## Crystals of space group P-4m2: longitudinal speed of sound, Debye temperature and mean nearest-neighbour distance

Tabulated are calculated longitudinal speed of sound, Debye temperature and mean nearest-neighbour distance (PBEsol, the unnamed code) for 18 crystals of space group P-4m2.

| crystal | longitudinal speed of sound (km/s) | elastic Debye temperature (K) | mean nearest-neighbour distance (Å) |
|---|---|---|---|
| ZrTiCo2Bi2 | 4.65 | 312.84 | 2.613 |
| Ti2NiPtGe2 | 5.54 | 392.24 | 2.464 |
| Th2AsPTe2 | 3.97 | 239.67 | 3.045 |
| ZnSiP2 | 6.91 | 491.57 | 2.289 |
| Mg2ZnCdO4 | 5.95 | 386.57 | 2.003 |
| VAlN2 | 7.98 | 586.64 | 1.908 |
| TaAl2W5 | 5.37 | 404.36 | 2.562 |
| AgInTe2 | 3.23 | 157.44 | 2.757 |
| SiGe2Sn | 4.91 | 326.58 | 2.482 |
| Nb5VNi2 | 6.03 | 421.81 | 2.539 |
| Sc2PdPtSb2 | 4.76 | 308.20 | 2.722 |
| Ga3CuAs2Se2 | 4.60 | 298.57 | 2.417 |
| ScAlN2 | 8.54 | 601.98 | 1.967 |
| V2Fe2BiSb | 4.93 | 289.95 | 2.499 |
| GePb2C | 2.97 | 144.23 | 2.453 |
| Al2Ni3Cu3 | 6.09 | 476.47 | 2.481 |
| In3AgAs2Se2 | 3.75 | 202.31 | 2.618 |
| TiPt2Mo5 | 5.64 | 377.53 | 2.530 |

Debye temperature and longitudinal speed of sound tend to increase together across the table. One departure: ZrTiCo2Bi2 exceeds V2Fe2BiSb in Debye temperature (312.84 K against 289.95 K), while its longitudinal speed of sound of 4.65 km/s is lower than the 4.93 km/s of V2Fe2BiSb. The longitudinal speed of sound ranges from 2.97 km/s for GePb2C to 8.54 km/s for ScAlN2.

Such calculations do not show whether all of these crystals can be made, and some exist only on paper.